The workflow computed density, formation energy, lattice parameter c and mean nearest-neighbour distance for 10 crystals of the NiAs type that contain antimony. It used PBEsol as the method and GPAW as the program. The results are collected in the following table.

| crystal | density (g/cm³) | formation energy (eV/atom) | c (Å) | mean nearest-neighbour distance (Å) |
|---|---|---|---|---|
| FeSb | 8.813 | -0.0476 | 4.95 | 2.536 |
| CoSb | 9.264 | -0.2190 | 5.12 | 2.551 |
| NiSb | 8.934 | -0.3210 | 5.07 | 2.562 |
| MnSb | 7.874 | 0.0135 | 5.43 | 2.669 |
| PdSb | 9.420 | -0.4524 | 5.58 | 2.738 |
| PtSb | 12.806 | -0.4162 | 5.47 | 2.750 |
| AgSb | 8.323 | 0.0712 | 5.52 | 2.820 |
| SbSe | 6.816 | -0.0312 | 8.17 | 2.963 |
| InSb | 7.152 | 0.0277 | 7.32 | 3.021 |
| BiSb | 8.719 | 0.0807 | 7.73 | 3.163 |

Of all crystals in the table, BiSb has the largest mean nearest-neighbour distance, with 3.163 Å. FeSb has the smallest, with 2.536 Å. Sorting by lattice parameter c gives a rough picture of the mean nearest-neighbour distance. Crystals with a larger lattice parameter c mostly also have a larger mean nearest-neighbour distance.

The tendency does not hold for every pair. For CoSb, the lattice parameter c is larger than for NiSb (5.12 Å and 5.07 Å), but the mean nearest-neighbour distance is smaller (2.551 Å and 2.562 Å). The series NiSb 2.562 Å, PdSb 2.738 Å, PtSb 2.750 Å replaces one element by the next one down its group. Each step raises the mean nearest-neighbour distance.